Computed band gaps of crystals that contain sulfur

The band gaps of 7 crystals that contain sulfur, calculated at the optB86b-vdW+U level with VASP, are listed in the table. The geometries used here were obtained from an earlier relaxation with r2SCAN. The mean atomic mass column is determined by the formula of each crystal, not by the calculations.

| crystal | structure | band gap (eV) | mean atomic mass (u) |
|---|---|---|---|
| ZnS | wurtzite | 2.613 | 48.7 |
| ZnS | R3m | 2.451 | 48.7 |
| Zn6SeS5 | P31m | 2.398 | 52.6 |
| Zn2SeS | Cm | 2.063 | 60.4 |
| Zn6Se5S | P31m | 1.755 | 68.3 |
| ZnCd5S6 | P3m1 | 1.087 | 68.3 |
| CuSbS2 | Pnma | 0.994 | 62.4 |

Among the crystals listed, ZnS (wurtzite) exhibits the largest band gap, at 2.613 eV, while CuSbS2 exhibits the smallest, at 0.994 eV. Crystals with a higher mean atomic mass tend to show a smaller band gap. One counterexample is found in Zn6Se5S, whose mean atomic mass is higher than that of CuSbS2 (68.3 u against 62.4 u) while its band gap is larger (1.755 eV against 0.994 eV).